The table lists the volumes per atom of 6 crystals of space group I-4m2, calculated with PBEsol+D3(BJ) in VASP. The column for the mean atomic mass is derived from the chemical formula of each crystal.

| crystal | volume per atom (Å³) | mean atomic mass (u) |
|---|---|---|
| CO2 | 7.982 | 14.7 |
| Mg5TeSe4 | 26.578 | 56.5 |
| Zn5TeSe4 | 22.725 | 77.0 |
| Cd5TeSe4 | 28.431 | 100.6 |
| Hg5TeSe4 | 29.116 | 144.6 |
| Hg3Te2Se | 31.546 | 156.0 |

The volume per atom and the mean atomic mass largely increase together: the higher the mean atomic mass, the larger the volume per atom in most cases. Against this tendency, the volume per atom of Zn5TeSe4 (22.725 Å³) is smaller than that of Mg5TeSe4 (26.578 Å³), even though the mean atomic mass of Zn5TeSe4 (77.0 u) is higher than that of Mg5TeSe4 (56.5 u).